Silicon vacancies and their calculated outward shift of the neighbours, maximum shift of a host atom and defect formation energy

This table covers 17 silicon vacancies. For each crystal it gives the outward shift of the neighbours, maximum shift of a host atom and defect formation energy. The values come from calculations with PBEsol, run in VASP.

| crystal | crystal structure | defect | mean outward shift of neighbours (Å) | max. shift of a host atom (Å) | defect formation energy (eV) |
|---|---|---|---|---|---|
| Si4GeSn3 | R3m | Si vacancy (site 3 of 4), cell of 31 atoms | -0.2 | 0.4 | 1.371 |
| Si14GeSn | Cm | Si vacancy (site 10 of 10), cell of 31 atoms | -0.3 | 1.1 | 1.840 |
| Si2GeSn3N8 | Imm2 | Si vacancy, cell of 27 atoms | 0.5 | 0.8 | 6.910 |
| Cr3Si | Pm-3n | Si vacancy, cell of 31 atoms | -0.1 | 0.1 | 4.178 |
| NbReSi | P-62m | Si vacancy (6-fold site), cell of 26 atoms | -0.1 | 0.1 | 1.704 |
| Si3As4 | P-43m | Si vacancy, cell of 27 atoms | -0.6 | 0.8 | 0.989 |
| CaSi2 | R-3m | Si vacancy (site 1 of 2), cell of 23 atoms | -0.4 | 0.5 | 0.156 |
| Si5Ge4Sn3 | P3m1 | Si vacancy (site 1 of 5), cell of 35 atoms | -0.3 | 0.6 | 2.582 |
| Si5SnC6 | P3m1 | Si vacancy (site 4 of 5), cell of 47 atoms | 0.2 | 0.4 | 7.437 |
| PdPtSi | Amm2 | Si vacancy (next to 5 Pd and 4 Pt), cell of 35 atoms | 0.0 | 0.4 | 2.893 |
| Si | C2/m | Si vacancy (site 3 of 4), cell of 31 atoms | -0.4 | 0.6 | 2.554 |
| Si5GeN8 | Cc | Si vacancy (site 4 of 5), cell of 27 atoms | 0.1 | 0.3 | 11.868 |
| Si2GeC3 | Cm | Si vacancy (site 1 of 4), cell of 35 atoms | 0.1 | 0.2 | 1.563 |
| ZrSiS | Cmme | Si vacancy, +1.6% biaxial strain in the (110) plane, cell of 23 atoms | 0.0 | 0.1 | 2.265 |
| Si4SnC5 | P3m1 | Si vacancy (site 2 of 4), cell of 39 atoms | 0.3 | 0.3 | 6.947 |
| Si3GeO8 | P-4 | Si vacancy (site 2 of 2), cell of 23 atoms | 0.1 | 0.2 | 16.706 |
| Cd2SiGeAs4 | I-4 | Si vacancy, cell of 31 atoms | -0.6 | 0.6 | 2.533 |

The highest defect formation energy belongs to the Si vacancy in Si3GeO8. The lowest defect formation energy belongs to the Si vacancy in CaSi2. Where the defect formation energy is higher, the outward shift of the neighbours is usually larger too. Compare the Si vacancy in Si5Ge4Sn3 with the Si vacancy in Si2GeC3. The defect formation energy is higher for the Si vacancy in Si5Ge4Sn3 (2.582 eV against 1.563 eV). The outward shift of the neighbours is smaller for the Si vacancy in Si5Ge4Sn3 (-0.3 Å against 0.1 Å). This runs against the tendency.

Every defect is neutral. The pure elements serve as the source and sink of the exchanged atoms.